### Minimum direct gap and ionisation energy for a set of films that contain selenium

The data set covers 10 films that contain selenium. For each of them it gives the minimum direct gap and ionisation energy, calculated with r2SCAN using the unnamed plane-wave code. Before these calculations, the crystal structures had been relaxed with PBE.

| crystal | crystal structure | film | minimum direct gap (eV) | ionisation energy (eV) |
|---|---|---|---|---|
| Li3PSe2S2(100) | P-42_1m | 12.3 Å | 2.25 | 6.2 |
| CdHgTeSe(11-20) | P3m1 | 4.5 Å | 2.14 | 5.7 |
| ZnCdTeSe(11-20) | R3m | 10.9 Å | 1.72 | 5.7 |
| Cd2HgTe2Se(010) | Imm2 | 9.2 Å | 1.27 | 5.5 |
| CdPbSeS(11-20) | R3m | 10.6 Å | 2.16 | 5.4 |
| K2Au2GeSe4(010) | – | 10 Å, Se at the surface | 1.82 | 5.3 |
| Mg2Zn3SnSe3S3(10-10) | P31m | 12.1 Å | 1.86 | 5.2 |
| Sc2GeTe3Se(100) | Imm2 | 14.5 Å | 0.85 | 4.9 |
| Nb2Se3(010) | P2_1/m | 5.2 Å | 0.41 | 4.9 |
| NaLaSeO(11-20) | R3m | 8.0 Å | 2.86 | 4.8 |

As far as this table goes, minimum direct gap does not follow ionisation energy in any clear way. Of all entries, Li3PSe2S2(100) has the highest ionisation energy (6.2 eV) and NaLaSeO(11-20) the lowest (4.8 eV).